Below are 6 point defects in crystals that contain silicon. For each one the density of states near the Fermi level and substitution energy were calculated with HSE06, using the unnamed code.

| crystal | crystal structure | defect | DOS within 0.4 eV of the Fermi level (states/eV per atom) | substitution energy (eV) |
|---|---|---|---|---|
| Ni3Si | Cu3Au type | Sb-doped, cell of 32 atoms | 0.3 | 1.14 |
| WSi2 | I4/mmm | Ga-doped, cell of 27 atoms | 0.1 | 4.86 |
| CoSi2 | fluorite | Ti-doped, cell of 24 atoms | 0.3 | -0.03 |
| NiSi2 | fluorite | As-doped, cell of 24 atoms | 0.3 | 4.56 |
| Ta5Si3 | I4/mcm | Al-doped, cell of 32 atoms | 0.3 | 0.60 |
| Sc5Si3 | P6_3/mcm | Zr-doped, cell of 48 atoms | 0.4 | 0.10 |

Of all the crystals, Ga-doped WSi2 has the highest substitution energy. It is 4.86 eV. At the other end stands Ti-doped CoSi2, with -0.03 eV. The substitution energy and the density of states near the Fermi level mostly move in opposite ways. A crystal with a higher substitution energy usually has a lower density of states near the Fermi level. The trend has exceptions. One is Zr-doped Sc5Si3. Its substitution energy is 0.10 eV, above the -0.03 eV of Ti-doped CoSi2. But its density of states near the Fermi level, 0.4 states/eV per atom, is higher than the 0.3 states/eV per atom of Ti-doped CoSi2. The defects are neutral. Their energies are for atoms exchanged with the pure elements.